# Table of mean nearest-neighbour distance, formation energy and band gap for crystals that contain boron

This table gives the mean nearest-neighbour distance, formation energy and band gap for 11 crystals that contain boron. The values come from calculations with LAK, done in VASP. The mean atomic mass follows directly from the formula. No calculation is needed for it.

| crystal | mean atomic mass (u) | mean nearest-neighbour distance (Å) | formation energy (eV/atom) | band gap (eV) |
|---|---|---|---|---|
| Ga2InB2P5 (I-4m2) | 43.08 | 2.21 | -0.206 | 1.11 |
| AlBO3 (R-3c) | 17.16 | 1.49 | -2.986 | 7.12 |
| Al2GaB3N6 (P3m1) | 20.01 | 1.67 | -0.889 | 4.46 |
| AlBSbP (P3m1) | 47.63 | 2.18 | -0.149 | 1.18 |
| BaSnB2O6 (R-3) | 37.37 | 1.58 | -2.696 | 4.66 |
| BAs (wurtzite) | 42.87 | 2.09 | -0.078 | 1.70 |
| In3BN4 (R-3m) | 51.41 | 2.20 | 0.609 | 0.59 |
| GaB2PN2 (P3m1) | 25.06 | 1.66 | -0.428 | 1.50 |
| InBSbP (P3m1) | 69.59 | 2.23 | 0.026 | 0.71 |
| ScAl2B3N6 (P31m) | 17.95 | 1.66 | -0.952 | 4.20 |
| AlBPN (P3m1) | 20.69 | 1.78 | -0.858 | 2.02 |

The mean nearest-neighbour distance and the band gap tend to move in opposite directions. Where the mean nearest-neighbour distance is larger, the band gap is mostly smaller. AlBPN does not fit the pattern when set beside GaB2PN2. Its mean nearest-neighbour distance is larger (1.78 Å against 1.66 Å). Its band gap is larger (2.02 eV against 1.50 eV). Al2GaB3N6 and GaB2PN2 have nearly the same mean nearest-neighbour distance, 1.67 Å and 1.66 Å. Their band gap differs clearly, 4.46 eV against 1.50 eV. At the top of the range in mean nearest-neighbour distance stands InBSbP, with 2.23 Å. At the bottom stands AlBO3, with 1.49 Å.